Results for crystals with the cubic perovskite structure: density and lattice parameter a

The table lists the density and lattice parameter a of 13 crystals with the cubic perovskite structure, which I calculated with PET-OMAD-S in UPET 0.3.1.

| crystal | density (g/cm³) | a (Å) |
|---|---|---|
| KTaO3 | 7.03 | 3.99 |
| SrNbO3 | 5.84 | 4.02 |
| RbBiO3 | 7.40 | 4.25 |
| KTaS3 | 4.73 | 4.80 |
| SrMoO3 | 6.22 | 3.95 |
| KNbH3 | 3.67 | 3.94 |
| HfPbS3 | 6.81 | 4.90 |
| TiSnO3 | 6.02 | 3.90 |
| KTaSe3 | 5.92 | 5.04 |
| CsBiO3 | 8.04 | 4.32 |
| KHgI3 | 5.04 | 5.89 |
| VPbS3 | 6.09 | 4.59 |
| CaMoO3 | 5.09 | 3.92 |

There is no clear pattern connecting the density with the lattice parameter a in these data. CsBiO3 has the highest density in the table (8.04 g/cm³), and KNbH3 has the lowest density (3.67 g/cm³). Split by whether they contain potassium, the crystals give mean densities of 5.28 g/cm³ (the 5 that do) and 6.44 g/cm³ (the rest).